We calculated the substitution energy, distance to the site's neighbours and change in volume per atom of 11 boron-doped crystals. The method was PBEsol, and the program was the unnamed code.

| crystal | crystal structure | defect | substitution energy (eV) | mean distance to neighbours (Å) | change in volume (%) |
|---|---|---|---|---|---|
| Si2Ge7Sn | R3m | B-doped, cell of 30 atoms | 0.881 | 2.13 | -3.55 |
| GeSn | zinc blende | B-doped, cell of 32 atoms | 1.174 | 2.14 | -4.62 |
| GaP | wurtzite | B-doped, cell of 36 atoms | 1.021 | 2.05 | -2.82 |
| TaN | WC type | B-doped, cell of 36 atoms | 3.183 | 2.23 | 0.84 |
| W2C | Pbcn | B-doped, cell of 24 atoms | -0.182 | 2.13 | 0.57 |
| Ag2GeS3 | Cmc2_1 | B-doped, cell of 36 atoms | 0.425 | 1.95 | -3.65 |
| CaZnC2O6 | R-3 | B-doped, cell of 40 atoms | -0.583 | 1.37 | 0.33 |
| CN | Pnnm | B-doped, cell of 32 atoms | -1.786 | 1.54 | 1.27 |
| Y4HfN5 | I4/m | B-doped, cell of 30 atoms | 4.211 | 2.42 | 1.78 |
| ZnGeAs2 | I-42d | B-doped, cell of 32 atoms | 0.988 | 2.12 | -3.37 |
| NbSi4C5 | Imm2 | B-doped, cell of 50 atoms | 0.961 | 1.96 | 1.00 |

The substitution energy of B-doped Y4HfN5 is the highest in this set, at 4.211 eV. At the other end, B-doped CN has a substitution energy of -1.786 eV. There is a tendency for substitution energy and distance to the site's neighbours to move in the same direction. Crystals with a higher substitution energy mostly show a larger distance to the site's neighbours. Compare B-doped NbSi4C5 with B-doped W2C. The substitution energy is 0.961 eV for B-doped NbSi4C5 and -0.182 eV for B-doped W2C. The distance to the site's neighbours, however, is 1.96 Å for B-doped NbSi4C5 and 2.13 Å for B-doped W2C, so that of B-doped NbSi4C5 is smaller. All defects are neutral. Their energies refer to atoms exchanged with the pure elements.